We calculated the minimum direct gaps of 15 crystals of space group P3m1. The calculations used PBEsol+D3(BJ) and were run in GPAW 26.7.0. The crystal structures were relaxed beforehand with another method, PBEsol. The calculations do not give the mean atomic mass. It is derived from the formula of each crystal.

```
crystal,mean atomic mass (u),minimum direct gap (eV)
InAlSb2,96.33,0.4
MgZn2Te3,89.64,1.3
Al2InSb3,89.01,0.7
Al2InAs3,65.59,0.8
CdZnS2,60.48,1.3
Al2InAs2P,58.27,0.9
Al2GaIn3N6,46.02,0.2
Al2InP3,43.62,1.8
MgZn2CdO4,41.43,0.3
Mg6TeSeS4,40.05,1.2
AlGa7N8,39.19,2.2
AlGa2N3,34.74,2.4
ZnBeS2,34.63,3.1
KLaZnH6,27.72,1.5
SiC,20.05,2.7
```

As a tendency, the minimum direct gap is smaller in crystals whose mean atomic mass is higher. An exception to the trend: MgZn2Te3 has a higher mean atomic mass than MgZn2CdO4 (89.64 u against 41.43 u), but a larger minimum direct gap (1.3 eV against 0.3 eV).